### Computed surface energy and mean nearest-neighbour distance for films that contain tantalum

The table that follows reports the surface energy and mean nearest-neighbour distance of 9 films that contain tantalum, each calculated with SevenNet-0 in SevenNet.

```
crystal         crystal structure    film  surface energy (J/m²)  mean nearest-neighbour distance (Å)
ScTaO4(100)                 I-4m2   5.9 Å                   0.84                               1.9407
TaSb2(001)                   C2/m   7.1 Å                   1.35                               2.8243
TaNb4Ru5(100)                C2/m  19.9 Å                   1.52                               2.6332
TaSi2(0001)                P6_422   8.8 Å                   1.54                               2.5519
TaNb2P3(11-20)              P-6m2   5.0 Å                   1.77                               2.5180
TaNbN2(11-20)               P-6m2   4.4 Å                   2.11                               2.0958
TaW(010)                     Cmmm  13.9 Å                   2.56                               2.7451
HfTaC2(11-20)                R-3m   8.0 Å                   2.95                               2.1811
Ta2C(10-10)             CdI2 type   8.0 Å                   3.15                               2.1618
```

Among these crystals, TaSb2(001) has the largest mean nearest-neighbour distance at 2.8243 Å, while ScTaO4(100) has the smallest at 1.9407 Å. The data give no clear sign that the mean nearest-neighbour distance depends on the surface energy in this set.